## Volume per atom and minimum direct gap of crystals of space group P3m1

Calculations with BLYP in VASP 6.6.1 give the volume per atom and minimum direct gap of the 6 crystals of space group P3m1 shown in the table. The column for mean atomic mass reflects the formula alone, not the calculations. BLYP usually gives volumes slightly larger than measured, and so densities slightly too low.

\begin{tabular}{lrrr}
\hline
crystal & volume per atom (Å³) & minimum direct gap (eV) & mean atomic mass (u) \\
\hline
ZrCdN2 & 14.7 & 1.1 & 58 \\
SiGe & 23.1 & 0.3 & 50 \\
ZrZnN2 & 13.0 & 2.5 & 46 \\
MgZrN2 & 13.2 & 3.0 & 36 \\
GaAlN2 & 11.5 & 2.6 & 31 \\
B2PN & 9.1 & 1.2 & 17 \\
\hline
\end{tabular}

The largest volume per atom, 23.1 Å³, belongs to SiGe, the smallest, 9.1 Å³, to B2PN. A higher mean atomic mass tends to go with a larger volume per atom. Although the mean atomic mass of ZrCdN2 is higher than that of SiGe (58 u against 50 u), its volume per atom is smaller (14.7 Å³ against 23.1 Å³).